We have now calculated the change in volume per atom and distance to the site's neighbours for 7 tin-doped crystals that contain arsenic, using PBEsol in GPAW, and the results are collected in the table.

| crystal | crystal structure | defect | change in volume (%) | mean distance to neighbours (Å) |
|---|---|---|---|---|
| Na3AsS4 | I-43m | Sn-doped, cell of 32 atoms | 0.6 | 2.3952 |
| Ga5Sb3As2 | R3m | Sn-doped, cell of 30 atoms | -0.1 | 2.5846 |
| Al5As3P2 | R3m | Sn-doped, cell of 30 atoms | 1.8 | 2.5992 |
| AlAs | wurtzite | Sn-doped, cell of 36 atoms | 1.5 | 2.6540 |
| AlInAs2 | R3m | Sn-doped, cell of 32 atoms | 2.0 | 2.6788 |
| Al3CuAs2Se2 | P-4m2 | Sn-doped, cell of 32 atoms | 2.1 | 2.6837 |
| Ga3Sb2As | Pm | Sn-doped, cell of 24 atoms | 2.8 | 2.7898 |

None of the other crystals reaches the change in volume per atom of Sn-doped Ga3Sb2As, which is 2.8 %, and none goes below that of Sn-doped Ga5Sb3As2, which is -0.1 %. As a rough rule here, the larger the distance to the site's neighbours, the larger the change in volume per atom. Compare Sn-doped Ga5Sb3As2 with Sn-doped Na3AsS4. The distance to the site's neighbours is larger for Sn-doped Ga5Sb3As2 (2.5846 Å against 2.3952 Å), but the change in volume per atom of Sn-doped Ga5Sb3As2 is smaller (-0.1 % against 0.6 %). Sn-doped Ga5Sb3As2 and Sn-doped Al5As3P2 have almost the same distance to the site's neighbours (2.5846 Å and 2.5992 Å), but their change in volume per atom differs clearly, -0.1 % against 1.8 %.